# Crystals with the Heusler structure compared by Fermi velocity and density of states near the Fermi level

For 15 crystals with the Heusler structure, we calculated the Fermi velocity and density of states near the Fermi level with PBEsol, using FLEUR MaX-R8.1, and collect the results here. No calculation is needed for the mean atomic mass, which the formula fixes.

```
crystal	mean Fermi velocity (×10⁵ m/s)	mean atomic mass (u)	DOS within 0.2 eV of the Fermi level (states/eV per atom)
LuRu2Sn	2.7	123.95	1.1
FeOs2Sn	3.0	138.75	0.9
HfGaNi2	3.6	91.40	0.7
ScNi2Sb	3.7	71.03	0.5
ScNi2Sn	3.8	70.26	0.6
Lu2MgGa	3.9	110.99	0.6
MnInNi2	4.7	71.79	0.7
TaNi2Pb	4.7	126.38	0.5
Al2CoAu	5.1	77.47	0.6
Ni2PdSn	5.6	85.63	0.6
LuPd2Sn	5.7	126.63	0.4
LiIn2Ru	6.5	84.41	0.5
NaLi2Pb	6.5	61.02	0.4
ScAlAu2	7.0	116.47	0.4
TaNbMo2	8.1	116.44	0.6
```

Across the table, density of states near the Fermi level and Fermi velocity mostly move in opposite directions, a higher density of states near the Fermi level usually meaning a lower Fermi velocity. Al2CoAu runs against this trend: its density of states near the Fermi level is higher than that of ScNi2Sb (0.6 states/eV per atom against 0.5 states/eV per atom), yet its Fermi velocity, at 5.1 ×10⁵ m/s, is higher than the 3.7 ×10⁵ m/s of ScNi2Sb. The highest Fermi velocity in the table belongs to TaNbMo2 (8.1 ×10⁵ m/s), the lowest to LuRu2Sn (2.7 ×10⁵ m/s).